Values of basal-plane Drude plasma energy and lattice parameter a in crystals of the NiAs type

Below are 13 crystals of the NiAs type with their basal-plane Drude plasma energy and lattice parameter a, each calculated with PBE using VASP 6.6.1.

```
crystal  basal-plane Drude plasma energy (eV)   a (Å)
NiPd                                    5.782  2.6957
AlCo                                    4.275  2.7152
FePd                                    6.178  2.7191
NbC                                     3.976  3.1456
NiAs                                    6.343  3.6475
NiSb                                    6.373  3.9700
NbCu                                    2.901  4.0367
NiBi                                    6.543  4.1785
CuSn                                    8.371  4.2014
PdBi                                    6.966  4.3260
CdAu                                    6.853  4.4043
AuSn                                    7.415  4.4141
PtBi                                    7.269  4.4294
```

A larger lattice parameter a generally goes along with a higher basal-plane Drude plasma energy in this table, although the trend is not strict. One exception involves NbCu and FePd. The lattice parameter a of NbCu (4.0367 Å) exceeds that of FePd (2.7191 Å), while its basal-plane Drude plasma energy (2.901 eV) is lower than that of FePd (6.178 eV). At 4.4294 Å, the lattice parameter a of PtBi is the largest in the table. The smallest lattice parameter a belongs to NiPd, with 2.6957 Å.